For 14 crystals that contain aluminium we computed the shear modulus, formation energy and density with LDA in SIESTA, and the results are collected in the table. The mean atomic mass in the table is not a result of the calculations but follows directly from the formula.

\begin{tabular}{lrrrrr}
\hline
crystal & structure & mean atomic mass (u) & shear modulus (GPa) & formation energy (eV/atom) & density (g/cm³) \\
\hline
Al2AsP & R3m & 40.0 & 44 & -0.54 & 3.10 \\
Al2SbAs & R3m & 62.7 & 35 & -0.30 & 4.07 \\
AlGaPN & Pmm2 & 35.4 & 66 & -0.70 & 3.96 \\
AlNi & CsCl type & 42.8 & 87 & -0.72 & 6.25 \\
AlCd2AgTe4 & I-42m & 108.8 & 16 & -0.26 & 5.77 \\
SrAlS2F & P4/mmm & 39.5 & 62 & -2.38 & 3.83 \\
AlGaSe3 & R-3 & 66.7 & 30 & -0.68 & 5.39 \\
Al4As3P & P-43m & 45.5 & 43 & -0.53 & 3.44 \\
Al2PN & R3m & 24.7 & 50 & -0.89 & 2.79 \\
AlIn2As3 & P-3m1 & 80.2 & 27 & -0.15 & 6.35 \\
AlGaSe3 & R32 & 66.7 & 34 & -0.68 & 5.39 \\
AlCd2AgS4 & I-42m & 61.0 & 19 & -0.78 & 4.57 \\
AlGaSbAs & I2\_12\_12\_1 & 73.3 & 36 & -0.26 & 4.80 \\
Al4AsP3 & P-43m & 34.5 & 46 & -0.58 & 2.76 \\
\hline
\end{tabular}

Sorted from the highest shear modulus to the lowest shear modulus, the list starts with AlNi at 87 GPa and ends with AlCd2AgTe4 at 16 GPa. There is a tendency in the table: a higher shear modulus mostly comes with a lower mean atomic mass. An example that breaks the trend is AlNi, which has a higher shear modulus than Al4AsP3 (87 GPa and 46 GPa) but a mean atomic mass that is higher (42.8 u and 34.5 u).